# Computed lattice parameter a and formation energy, crystals of space group Pm that contain selenium

Included here are 18 crystals of space group Pm that contain selenium, each with its lattice parameter a and formation energy. The calculations were carried out in CP2K 2026.2 at the optB88-vdW level.

```
crystal     a (Å)  formation energy (eV/atom)
ReW3Te6Se2   6.23                      −0.068
W3MoTe6Se2   6.26                      −0.146
NbW3Te6Se2   6.34                      −0.195
Re2W2TeSe7   5.86                      −0.249
GeSnTeSe     4.87                      −0.284
V3WTe7Se     6.44                      −0.295
Ta3WTe7Se    6.57                      −0.318
TaPtTe2Se2   6.32                      −0.397
W2Mo2TeSe7   5.85                      −0.528
GaIn3Se4     6.99                      −0.533
Ta2W2TeSe7   5.97                      −0.619
Nb2W2TeSe7   5.98                      −0.639
Zr3WTe7Se    6.73                      −0.740
HfSn3SeS7    6.51                      −0.758
TiNbTe2Se2   6.36                      −0.777
NbMoSe2S2    5.82                      −0.951
HfSnSe2S2    6.06                      −0.974
HfPtSe2S2    5.97                      −1.007
```

The formation energy of a crystal here gives little indication of its lattice parameter a. Averaged over the 3 entries that contain tin, the lattice parameter a is 5.81 Å, compared with 6.25 Å for the rest.